The table lists the maximum shift of a host atom, defect formation energy and gap between filled and empty levels of 8 oxygen interstitials in crystals that contain oxygen, calculated with PBEsol in VASP.

| crystal | crystal structure | defect | max. shift of a host atom (Å) | defect formation energy (eV) | gap between filled and empty levels (eV) |
|---|---|---|---|---|---|
| HfTi3O8 | C222 | O interstitial, cell of 37 atoms | 0.710 | 0.99 | 2.40 |
| MgZn3O4 | P3m1 | O interstitial, cell of 33 atoms | 0.770 | 1.51 | 1.27 |
| MgGeO3 | R32 | O interstitial, cell of 41 atoms | 0.703 | 2.04 | 2.95 |
| MgZnO2 | Amm2 | O interstitial, −0.5% biaxial strain in the (10-10) plane, cell of 33 atoms | 0.784 | 1.71 | 1.41 |
| Ta2O5 | C2/c | O interstitial, cell of 29 atoms | 0.723 | 5.59 | 2.83 |
| BeO | wurtzite | O interstitial, cell of 37 atoms | 0.680 | 9.38 | 5.81 |
| LuTaO4 | P2/c | O interstitial, cell of 25 atoms | 0.510 | 1.22 | 3.71 |
| ZnO | wurtzite | O interstitial, cell of 37 atoms | 0.728 | 1.76 | 0.58 |

The largest maximum shift of a host atom in the table belongs to the O interstitial in MgZnO2 (0.784 Å), the smallest maximum shift of a host atom to the O interstitial in LuTaO4 (0.510 Å). The gap between filled and empty levels is usually smaller where the maximum shift of a host atom is larger. The trend does not hold for the O interstitial in MgZnO2 and the O interstitial in ZnO, among others: the O interstitial in MgZnO2 has the larger maximum shift of a host atom of the two (0.784 Å against 0.728 Å) but a larger gap between filled and empty levels (1.41 eV against 0.58 eV).